### Crystals that contain cadmium: effective hole mass and effective electron mass

We calculated the effective hole mass and effective electron mass of 20 crystals that contain cadmium with mBJ, using VASP 6.6.1, and collected the results in the table below. The geometries come from an earlier relaxation with PBEsol. The mean atomic mass needs no calculation of this kind, since the formula fixes it.

| crystal | hole mass (mₑ) | electron mass (mₑ) | mean atomic mass (u) |
|---|---|---|---|
| Mg2ZnCdO4 (R-3m) | 1.587 | 0.42 | 36.3 |
| Mg3Cd5O8 (P3m1) | 1.467 | 0.48 | 47.7 |
| MgZnCd2O4 (P-4m2) | 1.118 | 0.34 | 47.3 |
| Zn3Cd2S5 (R3m) | 0.726 | 0.27 | 58.1 |
| Cd2SnS3 (P-3m1) | 0.627 | 0.27 | 73.3 |
| Mg3CdSe4 (P-43m) | 0.613 | 0.25 | 62.7 |
| CdS (wurtzite) | 0.584 | 0.25 | 72.2 |
| Mg2CdSnO4 (Imm2) | 0.534 | 0.75 | 43.0 |
| ZnCd3Se2S2 (Pm) | 0.519 | 0.22 | 78.1 |
| Cd3SeS2 (I-4m2) | 0.515 | 0.22 | 80.1 |
| Zn2CdSe2S (I-4m2) | 0.451 | 0.21 | 72.2 |
| Cd4TeSeS2 (Pm) | 0.449 | 0.21 | 90.0 |
| Cd4TeSeS2 (P3m1) | 0.435 | 0.21 | 90.0 |
| MgCdTe2 (P-4m2) | 0.421 | 0.20 | 98.0 |
| Cd4Te2SeS (P3m1) | 0.410 | 0.19 | 102.0 |
| ZnCd2Se3 (I-4m2) | 0.407 | 0.18 | 87.9 |
| Cd3TeSeS (P3m1) | 0.402 | 0.19 | 96.0 |
| Mg2CdHgTe4 (Cm) | 0.381 | 0.20 | 109.0 |
| CdTe (zinc blende) | 0.296 | 0.14 | 120.0 |
| Cd2HgTe2Se (P3m1) | 0.210 | 0.09 | 126.6 |

The effective electron mass and the effective hole mass mostly move together here. A crystal with a larger effective electron mass usually also has a larger effective hole mass. For Mg2CdSnO4 against Zn3Cd2S5 it works the other way: the larger effective electron mass belongs to Mg2CdSnO4 (0.75 mₑ against 0.27 mₑ), but the effective hole mass of Mg2CdSnO4 is smaller (0.534 mₑ against 0.726 mₑ). Likewise, Mg2CdHgTe4 has a larger effective electron mass than Cd4Te2SeS (0.20 mₑ vs. 0.19 mₑ) but an effective hole mass that is smaller (0.381 mₑ vs. 0.410 mₑ). Looking at the effective electron mass, Mg2CdSnO4 comes out on top with 0.75 mₑ, and Cd2HgTe2Se comes last with 0.09 mₑ. Among the 4 crystals that contain oxygen, the mean effective electron mass comes to 0.50 mₑ. The other crystals reach a mean of 0.21 mₑ.